Sheets that contain selenium and their calculated layer spacing, interlayer binding energy and band gap

The table below gives layer spacing, interlayer binding energy and band gap for 7 sheets that contain selenium. All values were obtained from LDA calculations carried out in SIESTA.

```
crystal,form,layer spacing (Å),binding energy of the two layers (J/m²),band gap (eV)
ZnSnSe2,"turned 180°, Se over Se",8.4124,0.14,0.501
PtSe2,"parallel, Se over Se",6.2139,0.15,0.840
MoSeS,"parallel, S over Se",6.8348,0.16,1.103
Ga2TeSe,"turned 180°, Te over a hollow",7.9631,0.19,0.832
MoSe2,"parallel, Se over Mo",6.3994,0.28,1.154
Bi2TeSe2,"parallel, Se over Te",9.5469,0.33,0.637
Cr2TeSe2,"turned 180°, Te over Cr",9.0171,0.34,0.000
```

As a rule, though not without exceptions, the crystals with the larger layer spacings show the smaller band gaps. MoSeS runs against this trend. Its layer spacing is larger than that of PtSe2 (6.8348 Å against 6.2139 Å), yet its band gap is larger (1.103 eV against 0.840 eV). The 3 crystals that contain tellurium have a mean layer spacing of 8.8424 Å, the others one of 6.9651 Å.